## Crystals that contain indium: density and mean nearest-neighbour distance

Below are 16 crystals that contain indium. The density and mean nearest-neighbour distance shown for them are PBEsol results from VASP. Keep in mind that the mean atomic mass is not computed. It is fixed by the formula.

\begin{tabular}{lrrrr}
\hline
crystal & structure & mean atomic mass (u) & density (g/cm³) & mean nearest-neighbour distance (Å) \\
\hline
VInSe4 & P2\_1/c & 80 & 6.3 & 2.507 \\
Sr2InPd2 & C2/c & 101 & 6.7 & 2.911 \\
Ga3In3Sb2As4 & P3m1 & 91 & 5.5 & 2.577 \\
In4Ag3 & Amm2 & 112 & 8.8 & 2.897 \\
NbInN2 & P4/mmm & 59 & 8.4 & 2.221 \\
InCu2Sn & P4/mmm & 90 & 8.5 & 2.841 \\
In4SbP3 & Cm & 84 & 5.1 & 2.573 \\
InB3As2N2 & P3m1 & 41 & 5.5 & 1.785 \\
Sc3GaIn2As2N8 & Pm & 44 & 5.1 & 2.032 \\
Al3InAs4 & P2/m & 62 & 5.3 & 2.623 \\
InCu2 & C2/m & 81 & 9.1 & 2.554 \\
In4Ni3Ag & Im-3m & 93 & 9.6 & 2.750 \\
Al2InAsN2 & Imm2 & 45 & 4.9 & 2.051 \\
In4BSb3As2 & Cm & 99 & 5.8 & 2.483 \\
In8Cu5Au3 & P-3m1 & 114 & 9.7 & 2.619 \\
ScIn3O6 & Cm & 49 & 6.2 & 2.073 \\
\hline
\end{tabular}

Put the mean atomic mass next to the mean nearest-neighbour distance. Where the mean atomic mass is higher, the mean nearest-neighbour distance is mostly larger as well. Compare In4BSb3As2 with Al3InAs4. The mean atomic mass is 99 u for In4BSb3As2 and 62 u for Al3InAs4. The mean nearest-neighbour distance is 2.483 Å for In4BSb3As2 and 2.623 Å for Al3InAs4. So here the trend breaks, since the mean nearest-neighbour distance of In4BSb3As2 is smaller.